### Point defects in crystals that contain beryllium: maximum shift of a host atom, outward shift of the neighbours and defect formation energy

Each of the 7 point defects in crystals that contain beryllium in this table has its maximum shift of a host atom, outward shift of the neighbours and defect formation energy given, calculated with PBE in VASP.

| crystal | crystal structure | defect | max. shift of a host atom (Å) | mean outward shift of neighbours (Å) | defect formation energy (eV) |
|---|---|---|---|---|---|
| ZnBe4Cu | F-43m | Cu-on-Zn antisite, cell of 48 atoms | 0.03 | 0.0 | −0.65 |
| CaBe2Ge2 | P4/nmm | Ca vacancy, cell of 29 atoms | 0.07 | 0.0 | 2.83 |
| MgBe3O4 | Cm | Be vacancy (site 3 of 3), cell of 31 atoms | 0.32 | 0.2 | 7.56 |
| BeSO4 | I-4 | Be vacancy, cell of 29 atoms | 0.33 | 0.1 | 9.13 |
| KBe2BO3F2 | R32 | Be vacancy, cell of 35 atoms | 0.40 | 0.2 | 10.00 |
| YBe2BrN2 | P-6m2 | N vacancy, cell of 23 atoms | 0.44 | 0.4 | 2.67 |
| BeBr2 | P3_121 | Br vacancy, cell of 26 atoms | 1.64 | 0.8 | 2.58 |

Crystals with a larger maximum shift of a host atom mostly have a larger outward shift of the neighbours too. Compare the Be vacancy in BeSO4 and the Be vacancy in MgBe3O4. The maximum shift of a host atom of the Be vacancy in BeSO4 is larger, 0.33 Å against 0.32 Å, but its outward shift of the neighbours is smaller: 0.1 Å against 0.2 Å.